Using VASP and the r2SCAN+rVV10 method, we computed the minimum direct gaps for 10 crystals that contain cadmium, and the table gathers them in one place. These calculations start from structures that had already been relaxed, using r2SCAN rather than the method applied here. The mean atomic mass in the table is not a result of the calculations. It follows directly from the chemical formula.

```
crystal,structure,minimum direct gap (eV),mean atomic mass (u)
ZnCdSiGeO6,R3,3.33,37
MgCdO2,Pmmn,2.17,42
MgCdGe2O4,Pm,1.90,43
Mg2Zn2CdSe5,I-4m2,1.93,69
Cd2P3I,C2/c,1.90,74
BaCdAsF,P4/nmm,1.29,86
CdCu2SiTe3Se,Cm,0.64,91
KCdI3,cubic perovskite,0.66,106
Cd2TeSe,Pmn2_1,0.81,108
Cd2Pb3Te3Se2,Cm,1.42,139
```

No crystal here exceeds ZnCdSiGeO6 in minimum direct gap, which reaches 3.33 eV, and none falls below CdCu2SiTe3Se, at 0.64 eV. Crystals with a higher mean atomic mass tend to have a smaller minimum direct gap. Compare Cd2Pb3Te3Se2 and CdCu2SiTe3Se: the mean atomic mass is higher for Cd2Pb3Te3Se2 (139 u, against 91 u), while the minimum direct gap is larger (1.42 eV, against 0.64 eV). The 3 crystals that contain oxygen have a mean minimum direct gap of 2.47 eV, while the rest average 1.24 eV.